Point defects in crystals that contain germanium: change in volume per atom and distance to the site's neighbours

This table contains change in volume per atom and distance to the site's neighbours of 9 point defects in crystals that contain germanium. The values come from rigid-ion Morse calculations run in LAMMPS 22 Jul 2025.

| crystal | crystal structure | defect | change in volume (%) | mean distance to neighbours (Å) |
|---|---|---|---|---|
| Li2GeO3 | Cmc2_1 | Si-doped, cell of 36 atoms | -1.46 | 1.61 |
| GeO2 | P4_2/mnm | Si-doped, cell of 24 atoms | -1.36 | 1.85 |
| ZrGeO4 | I4_1/a | Si-doped, cell of 24 atoms | -1.28 | 1.65 |
| Mg2GeSnO6 | R3 | Si-doped, cell of 40 atoms | -0.77 | 1.86 |
| Al2Co3GeO8 | Imm2 | Ni-doped, cell of 28 atoms | -0.25 | 2.05 |
| ZnGeO3 | R-3 | Mg-doped, cell of 40 atoms | 0.24 | 2.06 |
| SiGeO4 | I4_1md | Sn-doped, cell of 36 atoms | 2.42 | 1.99 |
| CaGe2O5 | Pbam | Sn-doped, cell of 32 atoms | 2.59 | 2.01 |
| MgCoGeO4 | Imma | Sn-doped, cell of 28 atoms | 2.64 | 2.02 |

Crystals with a larger distance to the site's neighbours tend to have a larger change in volume per atom as well. Compared with Sn-doped SiGeO4, Ni-doped Al2Co3GeO8 has a larger distance to the site's neighbours (2.05 Å against 1.99 Å) but a smaller change in volume per atom (-0.25 % against 2.42 %), contrary to the tendency. Of all entries, Sn-doped MgCoGeO4 shows the largest change in volume per atom (2.64 %) and Si-doped Li2GeO3 the smallest (-1.46 %).